Table of ionisation energy and minimum direct gap for films with (010) faces that contain phosphorus

This table contains calculated ionisation energy and minimum direct gap for 9 films with (010) faces that contain phosphorus. Method: PBE. Program: GPAW. Structures: relaxed with PBEsol prior to the calculations reported here.

| crystal | crystal structure | film | ionisation energy (eV) | minimum direct gap (eV) |
|---|---|---|---|---|
| AlGa4InAs2P4(010) | Cm | 5.9 Å | 5.18 | 0.364 |
| Al2In3As2P3(010) | Cm | 6.1 Å | 5.16 | 0.784 |
| GaIn2AsP2(010) | Imm2 | 12.3 Å | 4.97 | 0.966 |
| AlGaIn2P4(010) | Cm | 6.0 Å | 5.47 | 1.147 |
| AlInAsP(010) | Pm | 10.2 Å | 5.14 | 1.285 |
| Al5As4P(010) | Cm | 8.0 Å | 5.44 | 1.396 |
| Ga2AsP(010) | Cm | 17.6 Å | 4.97 | 1.434 |
| Al3AsP2(010) | Imm2 | 17.6 Å | 5.37 | 1.554 |
| AlInP2(010) | Pmc2_1 | 20.8 Å | 5.33 | 1.716 |

The data give no consistent trend of minimum direct gap with ionisation energy.